A table of crystals that contain iron with their maximum atomic spin moment and mean nearest-neighbour distance

For this exercise, the maximum atomic spin moment and mean nearest-neighbour distance of 16 crystals that contain iron were calculated with PBEsol, using VASP 6.6.1, and collected in the table below.

<table>
<tr><th>crystal</th><th>max. spin moment of an atom (μB)</th><th>mean nearest-neighbour distance (Å)</th></tr>
<tr><td>Ti2FeRuO6 (Cm)</td><td>3.6</td><td>1.86</td></tr>
<tr><td>TaNbFe2O8 (Imm2)</td><td>4.0</td><td>1.94</td></tr>
<tr><td>Fe4O5 (Cmcm)</td><td>3.7</td><td>1.95</td></tr>
<tr><td>TaFeS2O2 (P2/m)</td><td>2.5</td><td>2.11</td></tr>
<tr><td>Fe2GeO (Cmmm)</td><td>2.4</td><td>2.11</td></tr>
<tr><td>Mn2FeCo3P3 (Amm2)</td><td>2.7</td><td>2.22</td></tr>
<tr><td>CeFePO (P4/nmm)</td><td>0.3</td><td>2.24</td></tr>
<tr><td>Mn3Fe3SbP2 (P-6)</td><td>2.7</td><td>2.32</td></tr>
<tr><td>CrFe2 (Fmmm)</td><td>2.0</td><td>2.41</td></tr>
<tr><td>FeCo3Ni (R3m)</td><td>2.3</td><td>2.45</td></tr>
<tr><td>FeCoNi5Pd (P4/mmm)</td><td>2.9</td><td>2.46</td></tr>
<tr><td>MnFe2Ni7Pd2 (Pmm2)</td><td>3.3</td><td>2.49</td></tr>
<tr><td>Fe3Co3PtW (P-4m2)</td><td>2.3</td><td>2.53</td></tr>
<tr><td>Fe2Co2Ni2PdPt (Pmmm)</td><td>2.8</td><td>2.53</td></tr>
<tr><td>FeCo2Pd (I4/mmm)</td><td>2.7</td><td>2.55</td></tr>
<tr><td>MnFeNi3Pd3 (P2/m)</td><td>3.6</td><td>2.56</td></tr>
</table>

The mean nearest-neighbour distance was largest for MnFeNi3Pd3 and smallest for Ti2FeRuO6, with values of 2.56 Å and 1.86 Å. Sorting the crystals by maximum atomic spin moment left their mean nearest-neighbour distance values in no recognisable order.